# Volume per atom and density of crystals of space group Im-3m that contain oxygen

The table lists the volume per atom and density of 6 crystals of space group Im-3m that contain oxygen, calculated with PET-OMat-S in UPET.

```
crystal,volume per atom (Å³),density (g/cm³)
MoTe3O12,13.9,5.009
La3YSc4O12,13.4,5.435
La3YTi4O12,12.3,6.021
La3YAl4O12,10.9,6.162
La4AlFe3O12,11.9,6.554
La4Al3FeO12,11.2,6.584
```

In most cases, a crystal with a higher density has a smaller volume per atom. Compare La4AlFe3O12 and La3YAl4O12: the density of La4AlFe3O12 is higher (6.554 g/cm³ against 6.162 g/cm³), but its volume per atom is larger (11.9 Å³ against 10.9 Å³). Heavier atoms on average (47.11 u for La4AlFe3O12, 40.28 u for La3YAl4O12) explain why La4AlFe3O12 is denser than La3YAl4O12 even though each of its atoms takes up more room. Mean volume per atom: 11.3 Å³ for the 3 crystals that contain aluminium, 13.2 Å³ for the others.

Calculations of this kind do not show whether all of these crystals can be made, and some exist only on paper.